This section reports the Fermi velocity, degree of spin polarisation near the Fermi level and maximum atomic spin moment of 11 crystals that contain aluminium. The values were calculated with FLEUR, using PBEsol.

```json
[
  {"crystal": "MnAlCo2", "structure": "Heusler", "mean Fermi velocity (×10⁵ m/s)": 1.5, "degree of spin polarisation (%)": 84.6, "max. spin moment of an atom (μB)": 2.55},
  {"crystal": "AlCo2Pt", "structure": "Pmmm", "mean Fermi velocity (×10⁵ m/s)": 2.3, "degree of spin polarisation (%)": 63.2, "max. spin moment of an atom (μB)": 1.18},
  {"crystal": "AlFeCoNi", "structure": "P4mm", "mean Fermi velocity (×10⁵ m/s)": 2.4, "degree of spin polarisation (%)": 58.7, "max. spin moment of an atom (μB)": 2.76},
  {"crystal": "Al2CoCu", "structure": "R3m", "mean Fermi velocity (×10⁵ m/s)": 3.4, "degree of spin polarisation (%)": 43.9, "max. spin moment of an atom (μB)": 0.97},
  {"crystal": "MnAl2Ni", "structure": "P4/mmm", "mean Fermi velocity (×10⁵ m/s)": 3.5, "degree of spin polarisation (%)": 42.4, "max. spin moment of an atom (μB)": 1.13},
  {"crystal": "AlCoCuRu", "structure": "F-43m", "mean Fermi velocity (×10⁵ m/s)": 2.7, "degree of spin polarisation (%)": 40.7, "max. spin moment of an atom (μB)": 0.98},
  {"crystal": "AlCo", "structure": "R-3m", "mean Fermi velocity (×10⁵ m/s)": 3.3, "degree of spin polarisation (%)": 22.9, "max. spin moment of an atom (μB)": 0.62},
  {"crystal": "LaMnAl2", "structure": "P4/mmm", "mean Fermi velocity (×10⁵ m/s)": 2.7, "degree of spin polarisation (%)": 17.5, "max. spin moment of an atom (μB)": 1.37},
  {"crystal": "Sc2AlCo", "structure": "P4/mmm", "mean Fermi velocity (×10⁵ m/s)": 3.7, "degree of spin polarisation (%)": 16.2, "max. spin moment of an atom (μB)": 0.73},
  {"crystal": "Al2CoPt", "structure": "P4/mmm", "mean Fermi velocity (×10⁵ m/s)": 5.8, "degree of spin polarisation (%)": 14.9, "max. spin moment of an atom (μB)": 0.71},
  {"crystal": "Al2CoRh", "structure": "C2/m", "mean Fermi velocity (×10⁵ m/s)": 3.7, "degree of spin polarisation (%)": 5.6, "max. spin moment of an atom (μB)": 0.57}
]
```

Of the crystals listed, AlFeCoNi has the largest maximum atomic spin moment, 2.76 μB, and Al2CoRh has the smallest maximum atomic spin moment, 0.57 μB. An inverse relation between maximum atomic spin moment and Fermi velocity is observed: a larger maximum atomic spin moment mostly goes with a lower Fermi velocity. A counterexample is MnAl2Ni, whose maximum atomic spin moment (1.13 μB) is larger than that of AlCo (0.62 μB) but whose Fermi velocity (3.5 ×10⁵ m/s) is higher than the value for AlCo (3.3 ×10⁵ m/s).